# Table of surface energy, minimum direct gap and ionisation energy, films that contain lutetium

For 15 films that contain lutetium, the surface energy, minimum direct gap and ionisation energy were calculated with PBEsol in GPAW 26.7.0. The values are given below.

```
crystal	crystal structure	film	surface energy (J/m²)	minimum direct gap (eV)	ionisation energy (eV)
LuNiSb(110)	half-Heusler	4.4 Å	1.44	0.2	3.562
LuZnCuAs2(11-20)	P3m1	6.0 Å	1.02	0.3	4.287
LuScNi2Sb2(11-20)	R3m	4.3 Å	1.46	0.3	3.734
LuAuSn(110)	half-Heusler	4.6 Å	1.28	0.3	3.894
LuCuIN(11-20)	P3m1	5.6 Å	0.78	1.2	3.842
CsLuS2(11-20)	P6_3/mmc	7.9 Å	0.53	2.5	4.205
La2LuYO6(11-20)	P3m1	5.6 Å	1.26	2.6	3.853
LuYO3(11-20)	P6_3/mmc	7.3 Å	1.27	2.6	4.465
LuVO4(001)	I4_1/a	5.5 Å	0.74	2.9	7.421
LaLuO3(001)	Pnma	5.8 Å	1.23	3.1	5.347
LuNbO4(001)	P2/c	10.4 Å	1.05	3.3	7.298
Lu2O3(0001)	P-3m1	5.7 Å	0.88	3.5	6.441
Lu2Si2O7(110)	C2/m	15.9 Å	1.07	4.1	6.649
LuTaO4(010)	P2/c	10.8 Å	0.73	4.2	7.718
LuPO4(110)	I4_1/amd	9.6 Å	0.99	4.7	7.552
```

Where the ionisation energy is higher, the minimum direct gap is mostly larger too. Against the tendency, the minimum direct gap of LuZnCuAs2(11-20) is smaller than that of La2LuYO6(11-20) (0.3 eV against 2.6 eV), although LuZnCuAs2(11-20) has the higher ionisation energy (4.287 eV against 3.853 eV). The tendency is also not followed by LuVO4(001) when compared with Lu2O3(0001). Although a higher ionisation energy is recorded for LuVO4(001) (7.421 eV, against 6.441 eV for Lu2O3(0001)), its minimum direct gap of 2.9 eV is smaller than that of Lu2O3(0001), which is 3.5 eV. Split by whether they contain oxygen, the crystals give mean minimum direct gaps of 3.4 eV (9 crystals) and 0.8 eV (the rest). Minimum direct gap: maximum for LuPO4(110) (4.7 eV), minimum for LuNiSb(110) (0.2 eV).